Table of minimum direct gaps for crystals that contain caesium

This table gathers calculated minimum direct gaps for 14 crystals that contain caesium. The calculations were done in VASP with HSE06. Before these calculations, the structures were relaxed with a different method, PBE. Unlike the other columns, the mean atomic mass is not calculated here but taken from the formula.

```
crystal,structure,mean atomic mass (u),minimum direct gap (eV)
Cs3As5O9,P31m,54.0,4.376
Cs2SiF6,Fm-3m,45.3,9.019
Cs2SnI6,Fm-3m,127.3,1.045
Cs2ScInBr6,Fm-3m,90.5,3.394
Cs2PdC2,P-3m1,79.3,2.560
CsAlH4,I-4m2,27.3,5.632
CsMgI3,P6_3/mmc,107.6,4.278
Cs2O,R-3m,93.9,1.893
CsAg3O2,P-3m1,81.4,2.650
CsCu3O2,P-3m1,59.3,2.911
CsMgCl3,P6_3/mmc,52.7,6.484
Cs5NaSe3,P-62m,102.7,1.947
CsPbCl3,I4/mcm,89.3,3.154
CsCl,rock salt,84.2,6.131
```

Of the crystals in the table, Cs2SiF6 has the largest minimum direct gap, at 9.019 eV, and Cs2SnI6 has the smallest minimum direct gap, at 1.045 eV. The minimum direct gap and the mean atomic mass mostly move in opposite directions here. CsMgI3 and Cs2PdC2 go against this. Although CsMgI3 has the larger minimum direct gap of the two, 4.278 eV against 2.560 eV, its mean atomic mass is higher, 107.6 u against 79.3 u.